**Table of mean nearest-neighbour distance, shear modulus, band gap and transverse speed of sound for crystals of three elements**

In the table I have put together the mean nearest-neighbour distance, shear modulus, band gap and transverse speed of sound of 9 crystals of three elements. I calculated every value myself in Quantum ESPRESSO at the PBEsol level.

\begin{tabular}{lrrrr}
\hline
crystal & mean nearest-neighbour distance (Å) & shear modulus (GPa) & band gap (eV) & transverse speed of sound (km/s) \\
\hline
Sr3AsBr3 (Pm-3m) & 3.0891 & 20.20 & 1.376 & 2.2 \\
NaSbF6 (Fm-3m) & 1.9581 & 8.78 & 4.971 & 1.7 \\
Ga3NiRu2 (P-3m1) & 2.5267 & 89.81 & 0.000 & 3.0 \\
CaMg2N2 (P-3m1) & 2.2083 & 77.22 & 2.149 & 5.1 \\
La2SbAs (P4/mmm) & 3.1450 & 35.71 & 0.000 & 2.4 \\
Ba3SrS4 (Pm-3m) & 3.1322 & 27.55 & 2.071 & 2.5 \\
TiGaNi2 (Heusler) & 2.5163 & 57.79 & 0.000 & 2.7 \\
Co3PtSi4 (R3) & 2.3400 & 88.10 & 0.000 & 3.2 \\
Al2RhIr (P4/mmm) & 2.5822 & 103.54 & 0.000 & 3.1 \\
\hline
\end{tabular}

The transverse speed of sound ranges from 1.7 km/s for NaSbF6 to 5.1 km/s for CaMg2N2. As far as I can see, the shear modulus tends to be higher where the transverse speed of sound is higher, with some exceptions. I noticed at least one case that does not fit. With 5.1 km/s, the transverse speed of sound of CaMg2N2 is higher than the 3.0 km/s of Ga3NiRu2, but the shear modulus of CaMg2N2 is lower, at 77.22 GPa against 89.81 GPa.

I should mention that PBEsol usually gives band gaps that are smaller than the measured values.